**Mean nearest-neighbour distance and formation energy in crystals of space group I4/mmm**

This table gives calculated values of the mean nearest-neighbour distance and formation energy for 8 crystals of space group I4/mmm. The calculations were carried out with MACE-MPA-0 in MACE. The mean atomic mass is derived from the composition given by the formula, not from any calculation.

```
crystal    mean nearest-neighbour distance (Å)  mean atomic mass (u)  formation energy (eV/atom)
Co2Ir                                   2.5324                103.36                       0.068
In3Te2S                                 2.9289                105.29                      -0.322
LaNi2B2C                                1.9025                 48.32                      -0.467
Al2Ru                                   2.5920                 51.68                      -0.690
TiNb2CN2                                2.1310                 45.62                      -1.018
Sc3Ga2N5                                2.0826                 34.43                      -1.158
TiSi2O6                                 1.9766                 22.23                      -2.157
K2SrTa2O7                               2.1706                 53.31                      -2.902
```

The largest mean nearest-neighbour distance in the table belongs to In3Te2S (2.9289 Å), while LaNi2B2C has the smallest (1.9025 Å). Crystals with a higher mean atomic mass tend to have a larger mean nearest-neighbour distance as well, although the relation is not strict. A case that does not fit is that of LaNi2B2C and Sc3Ga2N5. The mean atomic mass is 48.32 u for LaNi2B2C and 34.43 u for Sc3Ga2N5, and the mean nearest-neighbour distance is 1.9025 Å and 2.0826 Å, so the crystal with the higher mean atomic mass here has the smaller mean nearest-neighbour distance.